Selected crystals that contain tantalum and their calculated bulk modulus and Young's modulus

For 17 crystals that contain tantalum, the bulk modulus and Young's modulus given here were obtained from calculations with MACE-MPA-0, performed in MACE.

\begin{tabular}{lrr}
\hline
crystal & bulk modulus (GPa) & Young's modulus (GPa) \\
\hline
Li3TaTe2Se2 (Cc) & 13 & 16.80 \\
LaScTa2Se8 (Cm) & 35 & 39.80 \\
TaNbP2O10 (P4mm) & 101 & 149.45 \\
Cs2TaNbO6 (P4/mmm) & 166 & 262.47 \\
TaGeC2 (P3m1) & 171 & 165.24 \\
TaNb3Ga4O16 (C2) & 178 & 178.99 \\
Na3Ta2NbO9 (P-3m1) & 184 & 255.97 \\
Zr2TiTa5Si4 (Cmm2) & 185 & 250.11 \\
KTa2AgO6 (P4/mmm) & 186 & 240.23 \\
Ti2TaCo8Ni (Pmm2) & 206 & 254.85 \\
TaCo2Mo (Cmmm) & 232 & 209.64 \\
TaB2 (P6/mmm) & 240 & 508.93 \\
TaW (CsCl type) & 294 & 255.94 \\
Ta6CN2 (P312) & 295 & 292.82 \\
ScTaIr6B (F-43m) & 319 & 379.74 \\
TaNb2C3 (Cm) & 320 & 231.83 \\
Ta4CN3 (P-3m1) & 342 & 271.53 \\
\hline
\end{tabular}

Among the crystals in the table, TaB2 has the highest Young's modulus, at 508.93 GPa, and Li3TaTe2Se2 has the lowest Young's modulus, at 16.80 GPa. A higher bulk modulus is, for the most part, accompanied by a higher Young's modulus. A counterexample is provided by TaCo2Mo and Cs2TaNbO6. With a bulk modulus of 232 GPa, TaCo2Mo exceeds the 166 GPa of Cs2TaNbO6 in this respect, yet its Young's modulus is lower: 209.64 GPa, as opposed to 262.47 GPa for Cs2TaNbO6.